**Computed densities of states near the Fermi level for a set of crystals that contain gallium**

For 10 crystals that contain gallium, we report the densities of states near the Fermi level as obtained from calculations with LDA, run in FLEUR. Structural relaxation was done in a separate, earlier step with r2SCAN, and the values here were computed on the resulting structures. The column with the mean atomic mass is taken from the formula of each crystal rather than from the calculations.

```
crystal           structure  mean atomic mass (u)  DOS within 0.2 eV of the Fermi level (states/eV per atom)
MgSc2Ga2             P4/mbm                 50.73                                                      0.730
CsGaCl3    cubic perovskite                 61.80                                                      0.180
GaNi5As              P4/mmm                 62.59                                                      0.221
Ga3Cu2                P-3m1                 67.25                                                      0.385
Ga2TeS                 R-3m                 74.78                                                      0.434
LuGa2Ni2             I4/mmm                 86.36                                                      0.764
AlGa2Sb3               C2/m                 88.62                                                      0.363
GaInSbAs               P3m1                 95.31                                                      0.123
Nb6GaPt                Pm-3                102.78                                                      1.499
GaAuPd2Sn              P3m1                119.65                                                      0.428
```

Among the crystals listed, the highest density of states near the Fermi level belongs to Nb6GaPt (1.499 states/eV per atom) and the lowest density of states near the Fermi level to GaInSbAs (0.123 states/eV per atom). In this table, the density of states near the Fermi level and the mean atomic mass show no clear relation to each other. A close match in density of states near the Fermi level does not imply a close match in mean atomic mass, as the comparison of Ga2TeS and GaAuPd2Sn shows: their densities of states near the Fermi level are 0.434 states/eV per atom and 0.428 states/eV per atom, their mean atomic masses 74.78 u and 119.65 u.